## Computed mean nearest-neighbour distance and density of states near the Fermi level for crystals that contain yttrium

Using rSCAN in VASP, we computed the mean nearest-neighbour distance and density of states near the Fermi level of 7 crystals that contain yttrium. The table summarizes what came out.

```
crystal   structure  mean nearest-neighbour distance (Å)  DOS within 0.2 eV of the Fermi level (states/eV per atom)
YAs       rock salt                                 2.91                                                      0.081
YS        rock salt                                 2.76                                                      0.444
YSe       rock salt                                 2.88                                                      0.494
LiY2Si2      P4/mbm                                 2.70                                                      0.579
YNi2Si2      I4/mmm                                 2.44                                                      0.582
YPt3     Cu3Au type                                 2.90                                                      0.638
YHg       CsCl type                                 3.21                                                      0.805
```

The density of states near the Fermi level and the mean nearest-neighbour distance of these crystals do not follow each other in any clear way.